For 11 crystals that contain indium we calculated the Fermi velocity, longitudinal speed of sound, density of states near the Fermi level and elastic constant C12 with PBEsol, running VASP 6.6.1, and the results are summarised below.

```
crystal      structure  mean Fermi velocity (×10⁵ m/s)  longitudinal speed of sound (km/s)  DOS within 0.2 eV of the Fermi level (states/eV per atom)  C12 (GPa)
In2Ni     antifluorite                             9.8                                4.20                                                       0.44         63
InAuPdSb          P3m1                             8.5                                3.72                                                       0.35        101
MgGaIn2          I-4m2                            12.5                                3.16                                                       0.38         45
InMo3           P4/mmm                             3.3                                5.35                                                       0.66        169
InC          rock salt                             7.9                                5.40                                                       0.51         91
InCuGe    half-Heusler                             9.2                                3.23                                                       0.27         70
InCu3       Cu3Au type                            11.3                                4.50                                                       0.29        119
ZrZn2In         P4/mmm                             6.1                                4.92                                                       0.34         72
TiInFeCo         F-43m                             2.2                                6.04                                                       0.31        132
In2Pd           P4/mmm                             9.8                                3.53                                                       0.38         55
LuInPd2        Heusler                             7.4                                3.97                                                       0.46        112
```

Of these crystals, TiInFeCo has the highest longitudinal speed of sound, at 6.04 km/s, whilst MgGaIn2 has the lowest longitudinal speed of sound, at 3.16 km/s. On the whole, the Fermi velocity is lower where the longitudinal speed of sound is higher. One exception is InCu3, whose longitudinal speed of sound of 4.50 km/s is higher than the 3.72 km/s of InAuPdSb, whilst its Fermi velocity, 11.3 ×10⁵ m/s, is higher than 8.5 ×10⁵ m/s. Of the crystals listed, 3 contain palladium. Their mean longitudinal speed of sound is 3.74 km/s, compared with 4.60 km/s for the rest.